Computed mean nearest-neighbour distance, Debye temperature, shear modulus and Poisson's ratio for crystals that contain oxygen

All entries are calculated values: the mean nearest-neighbour distance, Debye temperature, shear modulus and Poisson's ratio of 16 crystals that contain oxygen, computed with SevenNet-l3i5 using SevenNet.

```
crystal	structure	mean nearest-neighbour distance (Å)	elastic Debye temperature (K)	shear modulus (GPa)	Poisson's ratio
BaSc2Si2O8	P-3	1.78	356	23.2	0.340
SiGePb2O8	I-4	1.82	276	26.6	0.385
Sr2RuBiO6	C2/m	2.13	293	29.8	0.389
CsAlSiO4	Pnc2	1.84	376	29.9	0.273
Ti2SnPb3O9	Pmm2	2.03	274	30.3	0.289
MoPb3O8	Immm	2.05	282	34.0	0.329
ScInCu2O4	P-3m1	1.93	373	37.8	0.364
LaScTa2O8	P2	1.99	365	46.9	0.345
HfMnO3	R-3	2.07	374	50.5	0.343
WSeO6	P4mm	1.75	427	52.2	0.246
BaZr2PbO6	Amm2	2.19	407	62.6	0.281
TaSbO5	Amm2	1.94	440	65.0	0.337
Al3GaCu4O8	C2/m	1.89	546	67.8	0.320
Ba2TiWO6	P4/mmm	2.19	433	70.6	0.303
BaSrNb2O6	P4/mmm	2.22	481	72.6	0.311
TaAlO4	Pnc2	1.91	519	83.5	0.317
```

A higher Debye temperature is, for most entries, accompanied by a higher shear modulus. The trend does not hold for BaSc2Si2O8 and Ti2SnPb3O9. Although the Debye temperature of BaSc2Si2O8, 356 K, is higher than that of Ti2SnPb3O9, 274 K, the shear modulus of BaSc2Si2O8 (23.2 GPa) is lower than that of Ti2SnPb3O9 (30.3 GPa).

Likewise, CsAlSiO4 combines a higher Debye temperature than LaScTa2O8 (376 K versus 365 K) with a lower shear modulus (29.9 GPa versus 46.9 GPa). TaAlO4 and BaSc2Si2O8 mark the two ends of the shear modulus range, at 83.5 GPa and 23.2 GPa respectively.

These calculations say nothing about whether all of the crystals can be made, and some exist only on paper.